I used the unnamed code with r2SCAN+D3(BJ) to calculate the minimum direct gap and effective electron mass for 6 crystals of four elements. The table gives the values I obtained. All structures were taken from an earlier relaxation with r2SCAN.

```
crystal      structure  minimum direct gap (eV)  electron mass (mₑ)
Ca2LaTaO6         C2/m                      4.2               0.810
Zn2Cd3Se2S3        R3m                      1.2               0.140
LuYAl2O6          Imm2                      5.1               0.796
La3Si2N3O4       I-4m2                      2.2               0.506
MgZn2Cd2Te5        R3m                      1.3               0.118
ZrHfTi2O8         C2/m                      2.8               1.275
```

When I compared the minimum direct gap with the effective electron mass, a larger minimum direct gap was most of the time linked to a larger effective electron mass. I noticed at least one case that does not fit. With 5.1 eV, the minimum direct gap of LuYAl2O6 is larger than the 2.8 eV of ZrHfTi2O8, but the effective electron mass of LuYAl2O6 is smaller, at 0.796 mₑ against 1.275 mₑ. Of all the crystals in the table, LuYAl2O6 has the largest minimum direct gap (5.1 eV) and Zn2Cd3Se2S3 the smallest (1.2 eV).